All values in the table below are results of calculations with SevenNet-0 in SevenNet. They give the maximum shift of a host atom, outward shift of the neighbours and defect formation energy of 12 point defects in crystals that contain beryllium.

| crystal | crystal structure | defect | max. shift of a host atom (Å) | mean outward shift of neighbours (Å) | defect formation energy (eV) |
|---|---|---|---|---|---|
| Be4TeO7 | F-43m | O vacancy (4-fold site), cell of 47 atoms | 0.296 | 0.296 | 6.1 |
| BeO | wurtzite | Be vacancy, cell of 35 atoms | 0.175 | 0.151 | 8.4 |
| MgZn2BeS4 | R3m | Mg vacancy, cell of 31 atoms | 0.176 | −0.123 | 4.8 |
| BeCdSi2P4 | I-4 | Cd vacancy, cell of 31 atoms | 0.363 | −0.356 | 1.7 |
| ScBe5 | P6/mmm | Be vacancy (6-fold site), cell of 35 atoms | 0.143 | −0.021 | 0.9 |
| Be2SiSnN4 | I-4 | N vacancy, cell of 31 atoms | 0.422 | 0.108 | 2.4 |
| TiBe12 | I4/mmm | Be vacancy (14-fold site), cell of 51 atoms | 0.188 | 0.001 | 1.0 |
| CsBe2BO3F2 | R32 | F vacancy, cell of 35 atoms | 0.525 | 0.525 | 4.7 |
| Zn3BeO4 | I-42m | Zn vacancy (site 1 of 2), cell of 31 atoms | 0.198 | 0.198 | 4.9 |
| Be2Hg5Te7 | R3m | Te vacancy (site 1 of 7), cell of 41 atoms | 3.564 | 0.004 | 1.1 |
| KBe2BO3F2 | R32 | K vacancy, cell of 35 atoms | 0.171 | 0.154 | 4.6 |
| LaBeSbO | P4/nmm | La vacancy, cell of 31 atoms | 0.288 | 0.283 | 6.2 |

Within this table, the maximum shift of a host atom and the outward shift of the neighbours show no clear relation. The largest maximum shift of a host atom in the table belongs to the Te vacancy in Be2Hg5Te7, with 3.564 Å, and the smallest to the Be vacancy in ScBe5, with 0.143 Å.